### Calculated band gap and net spin moment per atom of crystals that contain chromium

This entry covers 6 crystals that contain chromium. Their band gap and net spin moment per atom were calculated with vdW-DF2, using SIESTA. Structures were relaxed beforehand with PBEsol. The mean atomic mass is not a calculated result. It follows from the formula.

```
crystal    structure  band gap (eV)  net moment per atom (μB)  mean atomic mass (u)
Ti2MnCrO6         R3           0.00                     0.700                  29.9
NbCrSiC          R3m           0.00                     0.327                  46.2
CrCuS2           R3m           0.42                     0.750                  44.9
BaSrCr2O6      Fm-3m           0.00                     0.000                  42.5
ZnCr2O4       spinel           1.12                     0.857                  33.3
KCrO2           C2/m           1.80                     0.000                  30.8
```

No clear link between net spin moment per atom and band gap appears here.